# Table of surface energy and mean nearest-neighbour distance for films with (10-10) faces

Calculations with PBEsol in GPAW 26.7.0 give the surface energy and mean nearest-neighbour distance of the 8 films with (10-10) faces listed below.

| crystal | crystal structure | film | surface energy (J/m²) | mean nearest-neighbour distance (Å) |
|---|---|---|---|---|
| Li3P(10-10) | P6_3/mmc | 14.6 Å | 1.5 | 2.382 |
| Cd(10-10) | hcp | 12.7 Å | 0.6 | 2.926 |
| ZnSe(10-10) | wurtzite | 10.3 Å | 0.4 | 2.390 |
| LiTiS2(10-10) | P-3m1 | 11.7 Å | 0.7 | 2.398 |
| ZnCu5(10-10) | P-3m1 | 8.8 Å | 1.6 | 2.475 |
| ScInN2(10-10) | R-3m | 5.6 Å | 2.6 | 2.082 |
| BaP2C(10-10) | R-3m | 7.5 Å | 0.1 | 1.988 |
| BP(10-10) | wurtzite | 8.3 Å | 1.7 | 1.899 |

Sorting by mean nearest-neighbour distance leaves the surface energy without a recognisable pattern. Nearly the same mean nearest-neighbour distance does not mean the same surface energy, as Li3P(10-10) (2.382 Å, 1.5 J/m²) and ZnSe(10-10) (2.390 Å, 0.4 J/m²) show. The mean nearest-neighbour distance ranges from 1.899 Å for BP(10-10) to 2.926 Å for Cd(10-10).